# Densities of states near the Fermi level of crystals that contain nitrogen

Calculated values only: densities of states near the Fermi level of 10 crystals that contain nitrogen, obtained with SIESTA 5.4.2 at the PBEsol level. The crystal structures were relaxed beforehand with r2SCAN. Unlike the other columns, the mean atomic mass needs no calculation, only the formula.

```
crystal    structure  DOS within 0.2 eV of the Fermi level (states/eV per atom)  mean atomic mass (u)
TaWCN           Pmm2                                                        0.1                 97.70
Ta2NbN3          P-6                                                        0.1                 82.80
Hf2CN           R-3m                                                        0.2                 95.75
Ta2Mo2CN3       P3m1                                                        0.3                 75.98
Hf5B4N          R-3m                                                        0.4                 94.97
ZrTiN2          C2/m                                                        0.4                 41.78
Nb4CN2        I4/mmm                                                        0.5                 58.81
Hf3V2N5         Immm                                                        0.5                 70.74
Nb2MoCN2      I4/mmm                                                        0.5                 53.63
Ta2VRu2N5      P-6m2                                                        0.6                 68.50
```

Broadly, where the density of states near the Fermi level is higher, the mean atomic mass is lower. Not every pair fits. Ta2VRu2N5 has 0.6 states/eV per atom for the density of states near the Fermi level and ZrTiN2 has 0.4 states/eV per atom, but the mean atomic mass of Ta2VRu2N5 (68.50 u) is higher than that of ZrTiN2 (41.78 u).